This table gives the lattice parameter a, band gap and maximum zone-centre phonon frequency without LO shift of 7 crystals with the fluorite structure. The figures were calculated, using PW91 within GPAW.

| crystal | a (Å) | band gap (eV) | max. phonon at Γ, no LO shift (cm⁻¹) |
|---|---|---|---|
| MgF2 | 4.987 | 6.262 | 386.8 |
| CoSi2 | 5.373 | 0.000 | 326.6 |
| NiSi2 | 5.455 | 0.000 | 308.3 |
| CaF2 | 5.500 | 7.206 | 306.6 |
| HgF2 | 5.634 | 1.083 | 231.1 |
| PbF2 | 5.977 | 4.370 | 239.4 |
| BaF2 | 6.253 | 6.735 | 236.2 |

The highest maximum zone-centre phonon frequency without LO shift in the table belongs to MgF2, at 386.8 cm⁻¹, and the lowest to HgF2, at 231.1 cm⁻¹. As a general trend, a crystal with a higher maximum zone-centre phonon frequency without LO shift tends to have a smaller lattice parameter a. The trend does not hold for PbF2 and HgF2. Although the maximum zone-centre phonon frequency without LO shift of PbF2 is higher (239.4 cm⁻¹ against 231.1 cm⁻¹), its lattice parameter a of 5.977 Å is larger than the 5.634 Å of HgF2.